Worked example: band gap and lattice parameter c of crystals of space group R3 that contain selenium

Here are 6 crystals of space group R3 that contain selenium together with their band gap and lattice parameter c. These values are calculated, not measured: the method is optB88-vdW, and the program is CP2K.

| crystal | band gap (eV) | c (Å) |
|---|---|---|
| Ti3Te5Se | 0.0 | 19.9591 |
| Hf3Se5S | 0.7 | 18.6424 |
| Al2GaInSe6 | 0.0 | 17.9357 |
| Hf3Te5Se | 0.0 | 20.4574 |
| Hf3SeS5 | 1.0 | 17.6358 |
| Zr3SeS5 | 0.7 | 17.7225 |

As a rule, a larger band gap tends to come with a smaller lattice parameter c in this table, though not in every case. An exception appears with Hf3Se5S and Al2GaInSe6. Although Hf3Se5S has the larger band gap (0.7 eV against 0.0 eV), its lattice parameter c of 18.6424 Å is larger than the 17.9357 Å of Al2GaInSe6. The 3 crystals that contain sulfur have a mean lattice parameter c of 18.0002 Å. For the others, the mean is 19.4507 Å.